### Calculated distance to the site's neighbours and substitution energy across iodine-doped crystals

Here we compare 7 iodine-doped crystals by their distance to the site's neighbours and substitution energy. Every value comes from a PBE calculation in Quantum ESPRESSO 7.5.

```
crystal   crystal structure                                                               defect  mean distance to neighbours (Å)  substitution energy (eV)
Co9S8                 Fm-3m                                            I-doped, cell of 34 atoms                             2.36                       2.5
RuTe2                  Pa-3                                            I-doped, cell of 24 atoms                             2.79                       0.8
Zn4TeS3               P-43m                                            I-doped, cell of 32 atoms                             2.81                       0.9
PdSe2                  Pa-3                                            I-doped, cell of 24 atoms                             2.84                       0.7
Li2Se          antifluorite                                            I-doped, cell of 48 atoms                             2.92                       2.3
TiS2                      –                                     I-doped, sheet, cell of 36 atoms                             2.93                       0.1
Cd4TeSe3               P3m1  I-doped, +2.4% biaxial strain in the (0001) plane, cell of 32 atoms                             3.10                       0.5
```

Crystals with a higher substitution energy mostly have a smaller distance to the site's neighbours. With a substitution energy of 2.3 eV, I-doped Li2Se outranks I-doped RuTe2 at 0.8 eV. Its distance to the site's neighbours, however, comes out larger: 2.92 Å for I-doped Li2Se against 2.79 Å for I-doped RuTe2. The highest substitution energy belongs to I-doped Co9S8 (2.5 eV) and the lowest to I-doped TiS2 (0.1 eV).

The defects carry no charge. Their energies treat atoms as exchanged with the pure elements.